### Films that contain oxygen: minimum direct gap and ionisation energy

VASP calculations with HSEsol give the minimum direct gap and ionisation energy listed here for 15 films that contain oxygen. The crystal structures were relaxed beforehand with PBEsol.

```
crystal	crystal structure	film	minimum direct gap (eV)	ionisation energy (eV)
Sr2TiO4(001)	I4/mmm	18.8 Å	3.62	5.125
Ag2O(111)	Pn-3m	8.1 Å	1.58	5.829
Sc2BiBrO4(101)	P4/mmm	7.2 Å	4.23	6.122
ZnO(001)	rock salt	8.5 Å	3.77	6.245
Lu2O3(10-11)	P-3m1	8.1 Å	4.82	6.652
Zn3CdO4(11-20)	P3m1	8.2 Å	2.41	7.010
MgGeO3(0001)	R-3	9.2 Å	5.60	7.150
ZrO2(100)	P4_2/nmc	3.6 Å	5.21	7.202
SiGeN2O(010)	Cm	8.9 Å	3.45	7.525
TiGeO4(100)	Pmn2_1	4.4 Å	2.52	7.739
TaInO4(001)	P2/c	7.8 Å	4.22	7.778
Al2O3(0001)	R-3c	10.8 Å	6.46	7.923
Mg2Pt3O8(0001)	R-3m	14.5 Å	2.99	8.180
TiO2(100)	rutile	11.5 Å	3.54	8.739
SiO2(0001)	P3_121	10.9 Å	5.41	9.649
```

No clear trend links the ionisation energy to the minimum direct gap in these crystals.